For 19 crystals of two elements we ran vdW-DF-C09 calculations in SIESTA. The table shows the resulting elastic constant C12, Debye temperature and density. The mean atomic mass column is not computed by the method. It is fixed by the formula of each crystal.

| crystal | structure | C12 (GPa) | mean atomic mass (u) | elastic Debye temperature (K) | density (g/cm³) |
|---|---|---|---|---|---|
| BiSb | R3m | 25.2 | 165 | 160.74 | 8.3 |
| K2Se | antifluorite | 12.4 | 52 | 186.30 | 2.4 |
| PdSe2 | Pa-3 | 76.5 | 88 | 228.44 | 7.3 |
| SiSn | zinc blende | 38.8 | 73 | 307.09 | 4.4 |
| HfZn2 | cubic Laves | 80.7 | 103 | 348.90 | 10.9 |
| WS3 | ReO3 type | 36.3 | 70 | 350.42 | 4.6 |
| RhW | WC type | 294.5 | 143 | 364.64 | 16.2 |
| Li2Se | antifluorite | 13.4 | 31 | 374.18 | 2.8 |
| Ge3C | P3m1 | 59.0 | 57 | 378.45 | 5.4 |
| RuW | WC type | 284.9 | 142 | 388.28 | 16.1 |
| GaP | wurtzite | 51.4 | 50 | 419.32 | 4.0 |
| CuO | rock salt | 164.1 | 40 | 436.16 | 7.2 |
| SiGe | zinc blende | 50.2 | 50 | 449.66 | 3.8 |
| VRh3 | Cu3Au type | 204.3 | 90 | 547.09 | 11.2 |
| Ni3Si | Cu3Au type | 179.7 | 51 | 560.69 | 8.1 |
| WO3 | ReO3 type | 43.4 | 58 | 596.49 | 6.9 |
| Al2Ru | I4/mmm | 114.7 | 52 | 617.18 | 6.2 |
| RuO2 | Pa-3 | 223.2 | 44 | 715.62 | 7.8 |
| TiO2 | Pa-3 | 183.7 | 27 | 767.39 | 4.6 |

If you compare pairs of crystals, the one with the higher elastic constant C12 mostly also has the higher density. The tendency does not hold for TiO2 and BiSb. The elastic constant C12 of TiO2 is 183.7 GPa and that of BiSb is 25.2 GPa, but the density of TiO2 (4.6 g/cm³) is lower than that of BiSb (8.3 g/cm³).